**Density and volume per atom of crystals of space group P6_3/mcm, as calculated**

What you see in the table are the density and volume per atom of 6 crystals of space group P6_3/mcm, calculated with LDA using VASP. We didn't compute the mean atomic mass. It is set by the formula of each crystal.

```
crystal	density (g/cm³)	volume per atom (Å³)	mean atomic mass (u)
Hf5Si3	11.5	17.6	122
Hf3Ti2Ga3	10.2	17.1	105
Ta3MnS6	8.4	15.7	79
Nb5Si3	7.3	15.7	69
Lu2Si3O9	5.5	12.6	41
Ti5Si3	4.6	14.7	40
```

As a rough pattern, crystals with a higher mean atomic mass also tend to have a larger volume per atom, though not every pair follows it. One pair that breaks the pattern is Lu2Si3O9 and Ti5Si3. The mean atomic mass of Lu2Si3O9 is 41 u and that of Ti5Si3 is 40 u, yet the volume per atom of Lu2Si3O9, 12.6 Å³, is smaller than the 14.7 Å³ of Ti5Si3. Of all the crystals here, Hf5Si3 has the largest volume per atom, at 17.6 Å³, and Lu2Si3O9 has the smallest, at 12.6 Å³.

LDA usually gives volumes slightly smaller than measured, and so densities slightly too high.